Listed here are 11 crystals of four elements with their effective electron mass, transverse speed of sound, Poisson's ratio and formation energy, calculated with optPBE-vdW in VASP 6.6.1.

| crystal | structure | electron mass (mₑ) | transverse speed of sound (km/s) | Poisson's ratio | formation energy (eV/atom) |
|---|---|---|---|---|---|
| KLiTa2O6 | Fm-3m | 0.417 | 4.2 | 0.25 | -2.842 |
| Zn2GaPN4 | I-4 | 0.278 | 4.3 | 0.26 | -0.496 |
| Mg2GeSnO6 | R3 | 0.311 | 4.1 | 0.27 | -2.308 |
| ZnAlPSe | R3m | 0.140 | 3.1 | 0.27 | -0.713 |
| Zn3Be2Se4S | I-4m2 | 0.162 | 2.7 | 0.28 | -0.797 |
| Zn2AlAuTe4 | I-42m | 0.052 | 1.8 | 0.31 | -0.382 |
| Zn2AlAgTe4 | I-42m | 0.083 | 1.9 | 0.31 | -0.416 |
| SiBPN4 | R3 | 1.629 | 5.9 | 0.31 | -0.866 |
| NaZn2AlTe4 | I-42m | 0.122 | 1.6 | 0.35 | -0.560 |
| Sc2InCu3O6 | C2/m | 0.739 | 2.8 | 0.36 | -2.142 |
| ScIn2Cu3O6 | C2/m | 0.600 | 2.6 | 0.36 | -1.711 |

SiBPN4 has the highest transverse speed of sound, at 5.9 km/s, and NaZn2AlTe4 the lowest, at 1.6 km/s. There is a tendency for the transverse speed of sound to increase with the effective electron mass. An exception is Sc2InCu3O6. Its effective electron mass is larger than that of Zn2GaPN4 (0.739 mₑ against 0.278 mₑ), but its transverse speed of sound is lower: 2.8 km/s against 4.3 km/s. For the 3 crystals that contain tellurium, the mean transverse speed of sound is 1.8 km/s, against 3.7 km/s for the rest.